The density and volume per atom shown for these 13 crystals that contain niobium come from PBEsol calculations run in Quantum ESPRESSO.

<table>
<tr><th>crystal</th><th>density (g/cm³)</th><th>volume per atom (Å³)</th></tr>
<tr><td>MgNbO3 (cubic perovskite)</td><td>4.4</td><td>12.4</td></tr>
<tr><td>KSrZrNbO6 (P4_2/mmc)</td><td>5.0</td><td>13.4</td></tr>
<tr><td>TaNbO4F2 (P4/mmm)</td><td>5.2</td><td>15.1</td></tr>
<tr><td>TaNbO5 (P2_1/m)</td><td>6.1</td><td>13.8</td></tr>
<tr><td>TaNbTl6Se8 (P-43m)</td><td>7.5</td><td>29.6</td></tr>
<tr><td>NbAs (NiAs type)</td><td>8.0</td><td>17.4</td></tr>
<tr><td>TaNbO4 (Pmmm)</td><td>8.1</td><td>11.6</td></tr>
<tr><td>Ta2NbP3 (P-62m)</td><td>8.7</td><td>17.5</td></tr>
<tr><td>NbRu (CsCl type)</td><td>10.4</td><td>15.4</td></tr>
<tr><td>Ta2Nb2Mo2C3 (C2/m)</td><td>10.8</td><td>13.2</td></tr>
<tr><td>NbIrSi (Pnma)</td><td>11.9</td><td>14.6</td></tr>
<tr><td>Ta2NbW3C6 (Cm)</td><td>13.8</td><td>10.8</td></tr>
<tr><td>NbReW (Cmme)</td><td>16.2</td><td>15.8</td></tr>
</table>

Across these crystals, the volume per atom gives no clear guide to the density. The density of a crystal follows from the mean atomic mass over the volume per atom. A mass in u divided by a volume in Å³, times 1.6605, yields the density in g/cm³. The volume per atom ranges from 10.8 Å³ for Ta2NbW3C6 to 29.6 Å³ for TaNbTl6Se8.

Calculations of this kind do not show whether all of these crystals can be made, and some exist only on paper.